For 9 crystals of three elements, we worked out the effective hole mass, effective electron mass and minimum direct gap. The method was LDA, and the program was Quantum ESPRESSO. The table shows the values. The structures used here come from an earlier relaxation with r2SCAN. We did not calculate the mean atomic mass. It comes directly from the formula of each crystal.

\begin{tabular}{lrrrrr}
\hline
crystal & structure & mean atomic mass (u) & hole mass (mₑ) & electron mass (mₑ) & minimum direct gap (eV) \\
\hline
CsAuBr3 & I4/mmm & 113.9 & 0.188 & 0.18 & 0.6 \\
CsTlCl3 & Fm-3m & 88.7 & 0.582 & 0.29 & 1.5 \\
CsTlF3 & Fm-3m & 78.9 & 0.883 & 0.59 & 2.6 \\
ZrSnO3 & P4mm & 51.6 & 0.530 & 0.35 & 2.1 \\
ScTaO4 & I-4m2 & 48.3 & 1.868 & 0.48 & 3.0 \\
HfSiO4 & P-3m1 & 45.1 & 1.337 & 0.79 & 3.8 \\
MgZn3O4 & Pmc2\_1 & 35.6 & 0.756 & 0.22 & 1.3 \\
Si2SnC3 & P6\_3mc & 35.2 & 0.574 & 0.66 & 2.5 \\
TiSiO4 & P-3m1 & 23.3 & 1.106 & 1.22 & 3.2 \\
\hline
\end{tabular}

In most cases, a larger effective electron mass goes with a larger minimum direct gap. There may be exceptions. The trend does not hold for Si2SnC3 and ScTaO4. Si2SnC3 has an effective electron mass of 0.66 mₑ and ScTaO4 one of 0.48 mₑ. Still, the minimum direct gap of Si2SnC3 is smaller: 2.5 eV against 3.0 eV. The effective electron mass is largest for TiSiO4, at 1.22 mₑ. It is smallest for CsAuBr3, at 0.18 mₑ.